Calculated mean nearest-neighbour distance and density for crystals of space group P4/mmm that contain tungsten

This page collects calculated mean nearest-neighbour distance and density for 11 crystals of space group P4/mmm that contain tungsten. The calculations used MACE-MPA-0 in MACE 0.3.16. The mean atomic mass follows directly from each formula.

```
crystal   mean nearest-neighbour distance (Å)  mean atomic mass (u)  density (g/cm³)
W3MoO12                                 1.928                 52.47              6.1
TiWN2                                   2.140                 64.93             11.0
Ti3W                                    2.747                 81.86              8.1
VWGe4                                   2.676                 87.55              9.6
CoRu2W                                  2.662                111.23             13.7
CoW                                     2.632                121.39             15.5
WMo                                     2.739                139.90             14.7
RuW                                     2.747                142.45             15.7
Co3Pt2W5                                2.643                148.62             17.5
PtRuW6                                  2.782                174.90             18.6
TaW                                     2.800                182.39             17.7
```

The density ranges from 6.1 g/cm³ for W3MoO12 to 18.6 g/cm³ for PtRuW6. The density tends to follow the mean atomic mass. Higher values of one mostly come with higher values of the other. Compare Ti3W (mean atomic mass 81.86 u, density 8.1 g/cm³) with TiWN2 (mean atomic mass 64.93 u, density 11.0 g/cm³). Here the crystal with the higher mean atomic mass has the lower density. TiWN2 has the lighter atoms of the two. It is still the denser one. The atoms of Ti3W each occupy 16.70 Å³, compared with 9.81 Å³ for TiWN2. The extra room per atom is the whole reason Ti3W is less dense.